Here we give the volume per atom and density of 15 crystals that contain germanium. The values come from PBEsol calculations in the unnamed plane-wave code.

```
crystal            structure  volume per atom (Å³)  density (g/cm³)
ZnGeO2                  P3m1                 14.27              4.9
ScInSiGeO7                P1                 12.21              4.6
Si3Ge5                   R3m                 21.68              4.3
Li2GeSe3                  Cm                 23.23              3.9
CoNiRuGe6               C2/c                 15.43              7.8
Ge3SnSe2S6                P1                 25.46              3.7
Hf2Si3Ge5              I-4m2                 23.76              5.6
GeS2                  rutile                 19.49              3.9
TiTaSi2Ge2              F222                 14.83              8.0
Ta2WGe3                 Cmcm                 16.96             12.5
ZnGeP2                 P-4m2                 19.67              4.2
Ge4SnPb3               I-42m                 30.85              6.9
Th2Ge                 I4/mcm                 26.73             11.1
MgGeAsP           I2_12_12_1                 23.21              3.6
CaGeO3      cubic perovskite                 10.45              5.1
```

Of all crystals here, Ta2WGe3 has the highest density. Its value is 12.5 g/cm³. The lowest density belongs to MgGeAsP, with 3.6 g/cm³. In this table, the density and the volume per atom show no clear relation. Density is the mean atomic mass divided by the volume per atom. With the mass in u and the volume in Å³, multiply by 1.6605 to get g/cm³.